**Calculated shear modulus and density of crystals that contain titanium**

The table below lists the shear modulus and density of 15 crystals that contain titanium, all calculated with PET-OMat-S in UPET 0.3.1.

| crystal | structure | shear modulus (GPa) | density (g/cm³) |
|---|---|---|---|
| TiCrMo2B4 | Amm2 | 189 | 7.03 |
| TiAlB4 | Pmmm | 183 | 3.85 |
| Ti2Nb2C3N | I4/mmm | 172 | 6.39 |
| Hf2Ti3CN4 | C2/m | 150 | 8.82 |
| TiCo3Ni3W | Pmm2 | 113 | 10.41 |
| Hf3TiSi8 | C222 | 89 | 7.09 |
| Ti2Mo2Si3Ge | Pm | 70 | 6.03 |
| HfTiSbP | P6_3mc | 68 | 8.09 |
| Ti2NbMoSi8 | Pmm2 | 67 | 4.87 |
| TiCo2PtSi4 | Pm | 57 | 7.22 |
| ZrTiCrC | P-6m2 | 57 | 5.81 |
| TiCoSn | P6_3/mmc | 40 | 7.95 |
| TiAl2Ag | I-4m2 | 38 | 5.29 |
| BaTi2Sb2S | P4/mmm | 28 | 5.68 |
| TiMo | CsCl type | 7 | 7.57 |

Knowing the density of a crystal in this set says little about its shear modulus. Although the density of TiCrMo2B4 (7.03 g/cm³) is close to that of Hf3TiSi8 (7.09 g/cm³), the shear modulus is quite different: 189 GPa for TiCrMo2B4 against 89 GPa for Hf3TiSi8. In terms of shear modulus, the table spans from TiMo, at 7 GPa, up to TiCrMo2B4, at 189 GPa.